**Crystals that contain hafnium, shear modulus, density and bulk modulus from calculation**

Listed are 12 crystals that contain hafnium with their shear modulus, density and bulk modulus, as calculated with PET-OMAD-S in UPET 0.3.1.

| crystal | structure | shear modulus (GPa) | density (g/cm³) | bulk modulus (GPa) |
|---|---|---|---|---|
| Hf4CuAu | C2/m | 46.78 | 14.1 | 125.52 |
| HfTaC2 | Cm | 168.02 | 13.8 | 269.12 |
| Hf3CN2 | P-3m1 | 164.80 | 13.6 | 251.74 |
| HfGaHg | P-6m2 | 40.92 | 13.4 | 116.25 |
| Hf4C3N | Cmmm | 169.93 | 13.2 | 240.06 |
| HfTaB4 | Pmmm | 202.80 | 11.9 | 249.40 |
| ZrHf3N2 | Amm2 | 83.21 | 11.9 | 182.28 |
| ZrHf4C5 | C2/m | 153.95 | 11.6 | 223.43 |
| Hf4Ni4Ge3Sn | P-43m | 73.90 | 10.6 | 140.10 |
| YHfN2 | R-3m | 149.77 | 9.8 | 201.61 |
| HfNb2Si3 | Cmmm | 54.54 | 7.7 | 155.39 |
| Li2HfV | Pmmm | 21.06 | 6.0 | 57.57 |

Among these crystals the shear modulus is highest for HfTaB4 (202.80 GPa) and lowest for Li2HfV (21.06 GPa). A higher bulk modulus tends to go with a higher shear modulus. Although the bulk modulus of HfTaC2 is higher than that of HfTaB4 (269.12 GPa against 249.40 GPa), its shear modulus is lower (168.02 GPa against 202.80 GPa). For the 4 crystals that contain carbon, the mean shear modulus is 164.18 GPa, against 84.12 GPa for the others.